**Table of net spin moment per atom, band gap on the k-point mesh and lattice parameter c, crystals of space group Pmma**

Set: 10 crystals of space group Pmma. Quantities: net spin moment per atom, band gap on the k-point mesh and lattice parameter c. Source: PBE+U calculations in VASP 6.6.1. A gap below 0.1 eV counts as zero. Mean atomic mass comes from the formula, not from the calculations.

```
crystal,net moment per atom (μB),gap on the k-point mesh (eV),mean atomic mass (u),c (Å)
EuAl4Rh,0.00,0.0,60.47,7.13
RbMn3F10,0.86,0.0,31.45,7.00
Eu2Ni3Ge2,2.06,0.0,89.32,7.31
Gd2Ga2Ni3,2.08,0.0,90.00,6.92
GdAl3GaCo,1.19,0.0,61.14,6.78
GdIn4Pt,1.22,0.0,135.27,7.77
RbScCo2F10,0.00,2.0,31.31,6.65
CsScFe2F10,0.00,3.3,34.25,6.82
KCrIn2F10,0.00,3.3,36.48,6.62
KSc2CrF10,0.00,3.6,26.50,6.58
```

In most cases, where the mean atomic mass is higher, the net spin moment per atom is larger. EuAl4Rh goes against this. Its mean atomic mass is higher than that of RbMn3F10 (60.47 u against 31.45 u). Yet its net spin moment per atom is smaller (0.00 μB against 0.86 μB). Group 1: the 5 crystals that contain fluorine, mean net spin moment per atom 0.17 μB. Group 2: all others, mean net spin moment per atom 1.31 μB. EuAl4Rh and GdAl3GaCo have nearly the same mean atomic mass, 60.47 u and 61.14 u. Their net spin moment per atom differs clearly: 0.00 μB against 1.19 μB.

Calculations of this kind do not show whether all of these crystals can be made. Some of them exist only on paper.